Calculated volume per atom, density and minimum direct gap for a set of crystals that contain carbon

This table gives calculated values of the volume per atom, density and minimum direct gap for 10 crystals that contain carbon. The calculations used WC and were carried out in GPAW. The mean atomic mass requires no calculation of the crystal, since it is fixed by the chemical formula.

| crystal | volume per atom (Å³) | density (g/cm³) | minimum direct gap (eV) | mean atomic mass (u) |
|---|---|---|---|---|
| Si5GeC6 (P31m) | 10.7 | 3.70 | 2.231 | 24 |
| NaSeCN (R3m) | 21.7 | 2.44 | 3.439 | 32 |
| Si5CN8 (F-43m) | 7.8 | 4.02 | 1.964 | 19 |
| SnC (P6_3mc) | 15.9 | 6.83 | 0.853 | 65 |
| CaCO3 (R-3c) | 12.2 | 2.73 | 5.160 | 20 |
| Cu2CN2 (I4/mmm) | 12.0 | 4.62 | 1.266 | 33 |
| SnC (P3m1) | 15.9 | 6.83 | 0.831 | 65 |
| Sc3C2Cl (P-3m1) | 14.6 | 3.69 | 0.394 | 32 |
| Sc3C2Br (P-3m1) | 15.3 | 4.31 | 0.469 | 40 |
| ZnCO3 (R-3c) | 9.3 | 4.48 | 4.635 | 25 |

The largest volume per atom in the table belongs to NaSeCN, with 21.7 Å³. The smallest volume per atom is that of Si5CN8, with 7.8 Å³. Crystals with a larger volume per atom generally have a higher mean atomic mass as well, although the relation is not strict. One deviation concerns NaSeCN and Sc3C2Br. The volume per atom is larger for NaSeCN, at 21.7 Å³ against 15.3 Å³, but the mean atomic mass of NaSeCN, 32 u, is lower than that of Sc3C2Br, 40 u.